# Films with (100) faces: calculated minimum direct gap and surface energy

We calculate the minimum direct gap and surface energy of 13 films with (100) faces with PBEsol, using Quantum ESPRESSO, and collect the results in the table below.

| crystal | crystal structure | film | minimum direct gap (eV) | surface energy (J/m²) |
|---|---|---|---|---|
| Cd2Hg3Te3Se2(100) | Imm2 | 9.0 Å | 0.7 | 0.2 |
| Ga3In2As4P(100) | I-4m2 | 8.2 Å | 1.0 | 0.6 |
| HgTe(100) | zinc blende | 4.6 Å | 1.3 | 0.1 |
| MgGeN2(100) | Pna2_1 | 8.2 Å | 1.4 | 1.7 |
| GaAlN2(100) | Pmn2_1 | 4.7 Å | 1.7 | 2.2 |
| AlGa2AsP2(100) | I-4m2 | 3.9 Å | 1.8 | 0.7 |
| Zn5Te4Se(100) | I-4 | 4.7 Å | 2.0 | 0.5 |
| Nb2O5(100) | Pmmn | 9.5 Å | 2.1 | 0.8 |
| GeO2(100) | Pbcn | 6.5 Å | 2.1 | 1.6 |
| MgTaNbO6(100) | P-42_1m | 9.5 Å | 2.9 | 1.1 |
| BaCaZr2O6(100) | Imm2 | 11.7 Å | 3.9 | 1.1 |
| SrBrF(100) | P4/nmm | 10.5 Å | 4.3 | 0.5 |
| CsHF2(100) | I4/mcm | 6.1 Å | 6.4 | 0.2 |

CsHF2(100) has the largest minimum direct gap in the table, 6.4 eV, and Cd2Hg3Te3Se2(100) has the smallest, 0.7 eV. The surface energy goes up and down with no clear dependence on the minimum direct gap. Split the table into the 3 crystals that contain tellurium and the rest. The mean minimum direct gap is 1.3 eV in the first group and 2.8 eV in the second.